## Density of states near the Fermi level and work function of films with (111) faces

The 9 films with (111) faces in the table below were treated with rVV10 in VASP, and their calculated density of states near the Fermi level and work function are listed. The crystal structures used in these calculations had previously been relaxed with PBEsol.

```
crystal         crystal structure                     film  DOS within 0.2 eV of the Fermi level (states/eV per atom)  work function (eV)
MnCr6(111)                      –  11 Å, Mn at the surface                                                      0.850                 4.6
Cr6Co(111)                      –  11 Å, Co at the surface                                                      0.877                 4.8
TiPt3(111)                      –   9 Å, Pt at the surface                                                      0.506                 5.4
Ti2Pt3Ir3(111)                  –   9 Å, Ir at the surface                                                      0.825                 5.4
Ti2Ni3Pt3(111)                  –   9 Å, Ni at the surface                                                      0.662                 4.9
Ti2Pd3Pt3(111)                  –   9 Å, Pd at the surface                                                      0.660                 5.3
Cr(111)                         –  11 Å, Cr at the surface                                                      1.026                 4.4
Fe3Ni(111)             Cu3Au type                    8.0 Å                                                      1.362                 5.3
W(111)                        bcc                   22.8 Å                                                      0.433                 4.5
```

The 3 crystals that contain chromium have a mean work function of 4.6 eV, compared with 5.1 eV for the remainder. Within this set, the work function does not vary with the density of states near the Fermi level in any systematic way.